This table covers 8 crystals of space group P3m1 that contain antimony. For each crystal it gives formation energy and elastic constant C11, as calculated with MACE-MPA-0 in MACE 0.3.16.

| crystal | formation energy (eV/atom) | C11 (GPa) |
|---|---|---|
| NbCdSb2 | 0.303 | 35.8 |
| GaIn2Sb3 | -0.120 | 74.7 |
| Al3Ga4InSb8 | -0.161 | 83.4 |
| In8Sb3As3P2 | -0.167 | 73.9 |
| Ga8Sb3As3P2 | -0.251 | 92.6 |
| AlGa3SbAs3 | -0.289 | 92.9 |
| AlGa5SbAs5 | -0.325 | 102.6 |
| Al8Sb3As3P2 | -0.349 | 109.7 |

At 109.7 GPa, Al8Sb3As3P2 has the highest elastic constant C11 in the table. At the other end stands NbCdSb2, with 35.8 GPa. The elastic constant C11 and the formation energy tend to move in opposite directions in this table. Compare GaIn2Sb3 with In8Sb3As3P2. The elastic constant C11 of GaIn2Sb3 is higher: 74.7 GPa against 73.9 GPa. The formation energy of GaIn2Sb3 is higher: -0.120 eV/atom against -0.167 eV/atom. The elastic constant C11 falls steadily along Al8Sb3As3P2 109.7 GPa, Ga8Sb3As3P2 92.6 GPa, In8Sb3As3P2 73.9 GPa. In this series one element moves down its group. Split the table by whether the crystals contain arsenic. The 5 that do have a mean elastic constant C11 of 94.3 GPa. The others have a mean of 64.6 GPa.